### Table of formation energy and mean nearest-neighbour distance for crystals that contain oxygen

For 11 crystals that contain oxygen, the formation energy and mean nearest-neighbour distance were calculated with r2SCAN+D3(BJ). The program used was VASP 6.6.1. The table below shows the results.

```
crystal      structure  formation energy (eV/atom)  mean nearest-neighbour distance (Å)
ZnSn2O3         P4/nmm                      -1.351                                2.153
CdSnO2          P2_1/m                      -1.275                                2.114
H2O             C222_1                      -1.029                                1.065
BaO          rock salt                      -2.871                                2.761
Li2TeO3           Cmm2                      -1.744                                1.896
Mg3Cu2Cl2O4     I4/mmm                      -1.663                                2.129
CSO                R3m                      -0.589                                1.295
CO2               Pbcn                      -1.349                                1.167
VO4               C2/c                      -1.197                                1.547
H3C4S2NO           P-1                      -0.209                                1.296
TiBrO             Pmmn                      -2.464                                2.195
```

Crystals with a higher formation energy mostly have a smaller mean nearest-neighbour distance. This is a tendency, not a strict rule. The tendency does not hold for ZnSn2O3 and Li2TeO3. For ZnSn2O3, the formation energy is -1.351 eV/atom and the mean nearest-neighbour distance is 2.153 Å. For Li2TeO3, they are -1.744 eV/atom and 1.896 Å. So ZnSn2O3 has the higher formation energy but the larger mean nearest-neighbour distance.

For ZnSn2O3 and CO2, the formation energy is -1.351 eV/atom and -1.349 eV/atom, respectively, which is nearly the same. The mean nearest-neighbour distance is 2.153 Å and 1.167 Å, which is clearly different. H3C4S2NO has the highest formation energy, -0.209 eV/atom. BaO has the lowest, -2.871 eV/atom.